## Calculated values: defect formation energy and outward shift of the neighbours of point defects in crystals that contain indium

The table below lists defect formation energy and outward shift of the neighbours for 12 point defects in crystals that contain indium, calculated with PBEsol in VASP.

```
crystal       crystal structure                                                                defect  defect formation energy (eV)  mean outward shift of neighbours (Å)
AlGa2InP4                  Amm2                                   Al-on-In antisite, cell of 32 atoms                        −0.917                                 −0.13
AlInSbAs                    R3m                                   In-on-As antisite, cell of 28 atoms                         0.997                                  0.21
Ga2In3Sb2As3                R3m           As-on-In antisite (next to 1 As and 3 Sb), cell of 30 atoms                         1.063                                 −0.03
InAg3                     P-3m1                          Ag vacancy (next to 12 Ag), cell of 35 atoms                         1.105                                 −0.03
InAgTeS                     R3m                                          In vacancy, cell of 27 atoms                         1.201                                  0.05
Al2GaIn3N6                 P3m1                     Ga-on-Al antisite (site 1 of 2), cell of 36 atoms                         1.628                                  0.05
Al2InBSb4                  Pmm2                                   Sb-on-Al antisite, cell of 32 atoms                         1.650                                  0.26
InN                      I4/mmm  N vacancy, −2.4% biaxial strain in the (001) plane, cell of 31 atoms                         1.800                                  0.01
In2SbP                      R3m             P-on-In antisite (next to 3 P and 1 Sb), cell of 28 atoms                         2.153                                 −0.12
In4As3P                     R3m                            As vacancy (site 1 of 3), cell of 31 atoms                         2.329                                 −0.19
InAlN2                     P3m1                                   In-on-Al antisite, cell of 36 atoms                         2.543                                  0.20
MnIn2FeO6                 P-6m2                            O vacancy (next to 3 Fe), cell of 29 atoms                         2.832                                  0.28
```

Outward shift of the neighbours and defect formation energy show no clear relation in this table. Mean outward shift of the neighbours: −0.15 Å for the 3 crystals that contain phosphorus, 0.11 Å for the remaining ones. The largest outward shift of the neighbours in the table belongs to the O vacancy in MnIn2FeO6 (0.28 Å), the smallest to the As vacancy in In4As3P (−0.19 Å).